# Calculated density and volume per atom of crystals that contain tungsten

This table reports calculated density and volume per atom for 9 crystals that contain tungsten. The calculations were made with PBE in the unnamed code. The mean atomic mass follows directly from the formula and does not depend on the calculations.

```
crystal  structure  density (g/cm³)  mean atomic mass (u)  volume per atom (Å³)
WS2       fluorite             7.57                 82.65                  18.1
WS            Cmcm             9.05                107.95                  19.8
RuW3        I4/mmm            17.21                163.15                  15.7
Al6W        P6/mmm             2.40                 49.39                  34.2
Cs2W3Sn     P6/mmm             4.83                156.01                  53.6
WTe3         Fm-3m            10.29                141.66                  22.9
Co2W         P-3m1            12.94                100.57                  12.9
ScW      CsCl type            10.27                114.40                  18.5
K3W2         P-3m1             3.80                 96.99                  42.4
```

As a tendency, the density and the volume per atom run in opposite directions: the crystals whose density is higher mostly have a volume per atom that is smaller. The tendency does not hold for WTe3 and WS2. The density is 10.29 g/cm³ for WTe3 and 7.57 g/cm³ for WS2, so it is higher for WTe3, whereas the volume per atom of WTe3 (22.9 Å³) is larger than that of WS2 (18.1 Å³). Density is mean atomic mass over volume per atom, so the larger volume per atom of WTe3 is outweighed by its mean atomic mass of 141.66 u, compared with 82.65 u for WS2. This makes WTe3 the denser crystal. Cs2W3Sn and Al6W also depart from the tendency. Although the density of Cs2W3Sn is higher, at 4.83 g/cm³ compared with 2.40 g/cm³ for Al6W, its volume per atom (53.6 Å³) is larger than that of Al6W (34.2 Å³). The mean atomic mass of Cs2W3Sn is 156.01 u, and that of Al6W is 49.39 u. This difference in mass explains why Cs2W3Sn is denser than Al6W although each of its atoms occupies more volume. The density ranges from 2.40 g/cm³ for Al6W to 17.21 g/cm³ for RuW3.